## Results for crystals that contain oxygen: effective electron mass and minimum direct gap

Below, the effective electron mass and minimum direct gap are listed for 12 crystals that contain oxygen. These values were obtained from calculations with PBEsol in CP2K. Before these calculations, the structures were relaxed with r2SCAN. No calculation was needed for the mean atomic mass, since it follows from the formula.

\begin{tabular}{lrrrr}
\hline
crystal & structure & mean atomic mass (u) & electron mass (mₑ) & minimum direct gap (eV) \\
\hline
In2O3 & P-3m1 & 55.53 & 0.11 & 0.606 \\
LuScO3 & R-3c & 53.58 & 0.60 & 2.883 \\
BaSO4 & Cmcm & 38.90 & 0.49 & 5.703 \\
BaZr2PbO6 & Pmm2 & 62.30 & 0.64 & 3.524 \\
LaYMgO4 & I4mm & 45.16 & 0.49 & 2.751 \\
Sc2AlBiO6 & R3 & 42.19 & 0.90 & 2.655 \\
LuYO3 & R-3c & 62.37 & 0.44 & 2.901 \\
MgSc2GeO6 & P2\_1/c & 28.28 & 1.62 & 4.439 \\
LaScGa2O6 & I-42m & 41.93 & 1.42 & 3.113 \\
SiO2 & P6\_3/mmc & 20.03 & 0.60 & 5.465 \\
KPH2SeO3 & Cm & 24.88 & 0.41 & 3.892 \\
LiBO2 & P2\_1/c & 12.44 & 0.63 & 5.642 \\
\hline
\end{tabular}

The largest effective electron mass in the table is found for MgSc2GeO6 (1.62 mₑ), and the smallest for In2O3 (0.11 mₑ). In this table, the mean atomic mass does not follow the effective electron mass in any clear way.